**Band gaps calculated for crystals of space group Cm that contain nitrogen**

The values in the table were obtained from WC calculations in GPAW and cover the band gaps of 11 crystals of space group Cm that contain nitrogen. All structures used here had first been relaxed with PBE. Unlike the other columns, the mean atomic mass did not come from the calculations. It followed directly from the formula.

```
crystal	band gap (eV)	mean atomic mass (u)
SiGeSN2	2.79	32.16
GaAlN2	2.77	31.18
YAlGaN3	2.35	37.94
YInB2N4	0.62	35.17
Ga2InN3	0.58	49.38
Al6PN5	0.52	21.91
Al4Ga4P7N	0.23	38.60
Ga3In3As2N4	0.00	63.29
Al4In4P7N	0.00	49.88
Al3Ga3As2N4	0.00	41.33
In4As2PN	0.00	81.76
```

On the whole, the mean atomic mass was lower where the band gap was larger, although the tendency was not strict. Comparing YAlGaN3 with Al6PN5 went against the tendency: the band gap of YAlGaN3 was larger (2.35 eV against 0.52 eV), yet its mean atomic mass was higher (37.94 u against 21.91 u). A mean band gap of 0.00 eV was found for the 3 crystals that contain arsenic, and one of 1.23 eV for all others.